The table below lists the static permittivity, mean nearest-neighbour distance and electronic permittivity of 6 crystals of space group P-43m that contain tellurium. All values were calculated with PBE in VASP.

| crystal | static relative permittivity | mean nearest-neighbour distance (Å) | electronic relative permittivity |
|---|---|---|---|
| TaCu3Te4 | 9.3 | 2.630 | 8.927 |
| Mg4TeSe3 | 7.6 | 2.634 | 4.910 |
| Mg4Te3Se | 7.9 | 2.701 | 5.340 |
| SrLi3AlTe4 | 9.4 | 2.791 | 5.624 |
| Mg3ZnTe4 | 8.9 | 2.744 | 6.225 |
| SrLi3ScTe4 | 9.8 | 2.888 | 5.415 |

- The static permittivity and the mean nearest-neighbour distance tend to go together in this table: a higher static permittivity usually comes with a larger mean nearest-neighbour distance.
- The trend does not hold for TaCu3Te4 and Mg4Te3Se. The static permittivity is 9.3 for TaCu3Te4 and 7.9 for Mg4Te3Se, while the mean nearest-neighbour distance is 2.630 Å and 2.701 Å respectively, so the mean nearest-neighbour distance of TaCu3Te4 is smaller.
- The mean nearest-neighbour distance is largest for SrLi3ScTe4 (2.888 Å) and smallest for TaCu3Te4 (2.630 Å).